Calculated band gap and effective electron mass for crystals of four elements

The values of band gap and effective electron mass shown here for 6 crystals of four elements were obtained from calculations with BLYP, run in SIESTA. All crystals were first relaxed with PBEsol, and the calculations were then performed on the relaxed structures.

| crystal | band gap (eV) | electron mass (mₑ) |
|---|---|---|
| AlB3P2N2 (R3m) | 1.110 | 0.432 |
| GaInBi2O6 (P-6m2) | 1.431 | 0.402 |
| K2TaNbO6 (Pm) | 1.864 | 0.461 |
| La2AlBiO6 (I4/m) | 1.964 | 0.996 |
| Rb2TaNbO6 (Pm) | 2.018 | 0.556 |
| Na2TaNbO6 (Pm) | 2.027 | 0.468 |

In most pairs of crystals, the one with the larger effective electron mass also has the larger band gap. The comparison of La2AlBiO6 with Na2TaNbO6 runs against the tendency: the effective electron mass of La2AlBiO6 is larger (0.996 mₑ against 0.468 mₑ), whereas its band gap is smaller (1.964 eV against 2.027 eV). In effective electron mass, the table spans from GaInBi2O6, at 0.402 mₑ, up to La2AlBiO6, at 0.996 mₑ.

Whether every crystal considered here can be made is not something these calculations can establish, and some exist only on paper.